## Results for point defects in crystals that contain sodium: density of states near the Fermi level and defect formation energy

For 6 point defects in crystals that contain sodium, the table gives the density of states near the Fermi level and defect formation energy as calculated with PBEsol. The calculations were run in Quantum ESPRESSO.

| crystal | crystal structure | defect | DOS within 0.4 eV of the Fermi level (states/eV per atom) | defect formation energy (eV) |
|---|---|---|---|---|
| NaTi2O4 | spinel | Na vacancy, cell of 27 atoms | 0.314 | 1.6 |
| Na2Zn2SbAs | P4mm | Zn-on-Na antisite (9-fold site), cell of 24 atoms | 0.172 | 1.9 |
| NaScCdHg | P4mm | Sc-on-Cd antisite, cell of 32 atoms | 0.753 | 0.8 |
| Na3In2Ag | Fd-3m | In interstitial, cell of 25 atoms | 0.344 | 0.7 |
| NaAg2 | cubic Laves | N interstitial, cell of 25 atoms | 0.280 | 2.6 |
| NaBi3 | P6_3/mmc | Na vacancy, cell of 23 atoms | 0.414 | 0.4 |

The highest defect formation energy in the table belongs to the N interstitial in NaAg2 (2.6 eV), and the lowest to the Na vacancy in NaBi3 (0.4 eV). As a general tendency, the defect formation energy and the density of states near the Fermi level move in opposite directions: crystals whose defect formation energy is higher usually have a lower density of states near the Fermi level. The In interstitial in Na3In2Ag and the Sc-on-Cd antisite in NaScCdHg are one counterexample. The defect formation energy of the Sc-on-Cd antisite in NaScCdHg (0.8 eV) is higher than that of the In interstitial in Na3In2Ag (0.7 eV), but the density of states near the Fermi level of the Sc-on-Cd antisite in NaScCdHg (0.753 states/eV per atom) is higher than that of the In interstitial in Na3In2Ag (0.344 states/eV per atom). Defect energies in this workflow are for neutral defects, where atoms are exchanged with the pure elements.